Calculated values of the elastic constant C12, shear modulus, transverse speed of sound and mean nearest-neighbour distance follow for 7 crystals that contain indium. The method is SevenNet-l3i5, and the program is SevenNet.

```
crystal     structure  C12 (GPa)  shear modulus (GPa)  transverse speed of sound (km/s)  mean nearest-neighbour distance (Å)
Y2Sc3InN6        P3m1     111.32                  105                              4.36                                2.327
AlGa3In2N6       P3m1     101.54                   71                              3.49                                1.981
Mn6AlIn          Pm-3      66.50                   56                              2.68                                2.288
Ga4InAs5        I-4m2      30.58                   28                              2.34                                2.517
InTlP2            R3m      26.87                   29                              2.23                                2.589
InP         rock salt      50.99                   26                              2.15                                2.770
GaInBiAs         P3m1      28.36                   12                              1.40                                2.707
```

The elastic constant C12 ranges from 26.87 GPa for InTlP2 to 111.32 GPa for Y2Sc3InN6. Crystals with a higher elastic constant C12 mostly have a higher transverse speed of sound as well. Compare InP with Ga4InAs5: the elastic constant C12 is 50.99 GPa and 30.58 GPa, so InP has the higher elastic constant C12. The transverse speed of sound of InP (2.15 km/s) is nevertheless lower than that of Ga4InAs5 (2.34 km/s).